**Calculated lattice parameter a, elastic constant C13 and elastic constant C11 of crystals of space group P31m**

For 20 crystals of space group P31m, I ran PET-OMat-S calculations in UPET 0.3.1 and collected the lattice parameter a, elastic constant C13 and elastic constant C11 in the table below.

```
crystal,a (Å),C13 (GPa),C11 (GPa)
Ta2Nb3WC3N3,5.21,192,536.7
Al3GaB2N6,5.13,103,414.8
Y3Al2InN6,6.19,98,183.1
Sc3Al3In5BN12,5.83,95,245.9
Y3AlIn2N6,6.33,94,190.0
Sc2AlIn3N6,6.05,90,222.8
Nb5Mn5Si6,7.27,86,274.8
ScIn5N6,6.19,80,198.5
AlIn5N6,6.07,76,221.8
GaIn5N6,6.10,73,212.8
Si5SnC6,5.50,52,425.2
Ga3InSb2N6,5.71,47,217.2
Al3GaB2P6,6.31,43,177.8
ZnCd5SeS5,7.22,36,78.1
Cd5HgSeS5,7.35,35,73.6
Si5Sn,6.91,32,141.9
AlGa2In3P6,7.01,32,118.1
Al3GaB2Sb6,7.21,29,97.3
Mg6Te5Se,7.88,25,55.5
AlGa2In3Sb6,7.87,20,70.0
```

There is a tendency for the lattice parameter a to be smaller where the elastic constant C11 is higher. Compare Nb5Mn5Si6 with Y3Al2InN6: at 274.8 GPa against 183.1 GPa, the elastic constant C11 of Nb5Mn5Si6 is higher, while its lattice parameter a of 7.27 Å is larger than the 6.19 Å of Y3Al2InN6. Of all entries, Ta2Nb3WC3N3 has the highest elastic constant C11 (536.7 GPa), while the elastic constant C11 of Mg6Te5Se is lowest (55.5 GPa).